For 10 point defects in crystals that contain oxygen, the maximum gap near the Fermi level and maximum atomic spin moment were calculated with LDA, using GPAW, and are collected in the table below. These calculations use structures that had already been relaxed with PBEsol.

| crystal | crystal structure | defect | max. gap near the Fermi level (eV) | max. spin moment of an atom (μB) |
|---|---|---|---|---|
| BaCaGa4O8 | Imm2 | Ga vacancy, cell of 27 atoms | 2.83 | 0.380 |
| ZnGaTlO4 | R3m | Tl vacancy, cell of 27 atoms | 0.68 | 0.288 |
| PbTiO3 | P4mm | 25% Ga | 0.99 | 0.281 |
| Sr2HfTiO6 | I4/m | 16.7% N | 1.62 | 0.252 |
| KLaTi2O6 | P4/mmm | 16.7% N | 1.07 | 0.249 |
| La5LuO9 | Cm | 5.56% N | 2.90 | 0.249 |
| Pb2CBr2O3 | P4/mbm | Se-doped, cell of 32 atoms | 2.09 | 0.243 |
| ZrHf3O8 | Amm2 | F-doped, cell of 24 atoms | 4.12 | 0.230 |
| BeO | wurtzite | Be vacancy, cell of 35 atoms | 7.13 | 0.226 |
| Ba4Ta2O9 | P6_3/m | Ba vacancy (site 2 of 3), cell of 29 atoms | 3.85 | 0.191 |

There is a general trend in the table. When the maximum gap near the Fermi level is larger, the maximum atomic spin moment is in most cases smaller. Compare the Ga vacancy in BaCaGa4O8 with KLaTi2O6 with 16.7% N: the maximum gap near the Fermi level is larger for the Ga vacancy in BaCaGa4O8 (2.83 eV) than for KLaTi2O6 with 16.7% N (1.07 eV), while the maximum atomic spin moment of the Ga vacancy in BaCaGa4O8 (0.380 μB) is larger than that of KLaTi2O6 with 16.7% N (0.249 μB). This is an exception to the tendency. The largest maximum atomic spin moment belongs to the Ga vacancy in BaCaGa4O8, at 0.380 μB. The smallest maximum atomic spin moment belongs to the Ba vacancy in Ba4Ta2O9, at 0.191 μB.